We calculate bulk modulus, Drude plasma energy, minimum optical phonon frequency and maximum zone-centre phonon frequency without LO shift for 9 crystals that contain hafnium with PBEsol, using the unnamed code, and list them below.

```
crystal  structure  bulk modulus (GPa)  Drude plasma energy (eV)  min. optical phonon at Γ (cm⁻¹)  max. phonon at Γ, no LO shift (cm⁻¹)
ZrHfN2      P4/mmm               277.2                       9.1                            176.7                                518.66
HfNbCN      P4/mmm               297.9                       7.4                            174.5                                599.22
HfTi2C3      P-3m1               257.4                       3.6                            167.6                                692.14
HfTaMo4       Cmmm               229.8                       6.6                            140.8                                272.24
HfMoPC        P3m1               221.2                       3.2                            131.1                                598.56
HfN      NiAs type               279.6                       5.4                            129.3                                660.57
HfMoSi        Fmmm               191.1                       3.7                            116.1                                431.57
HfNiSi4       R-3m               143.1                       3.5                            115.2                                415.77
ScHfSn      P4/nmm                89.0                       3.0                             85.7                                201.76
```

As a rule, where the Drude plasma energy is higher, the bulk modulus is higher too. Exceptions exist, among them ZrHfN2 and HfNbCN. The Drude plasma energy of ZrHfN2 is higher (9.1 eV versus 7.4 eV), while its bulk modulus is lower (277.2 GPa versus 297.9 GPa). Of all entries, ZrHfN2 has the highest Drude plasma energy, 9.1 eV, and ScHfSn the lowest, 3.0 eV. The 3 crystals that contain nitrogen have a mean Drude plasma energy of 7.3 eV, the rest 3.9 eV.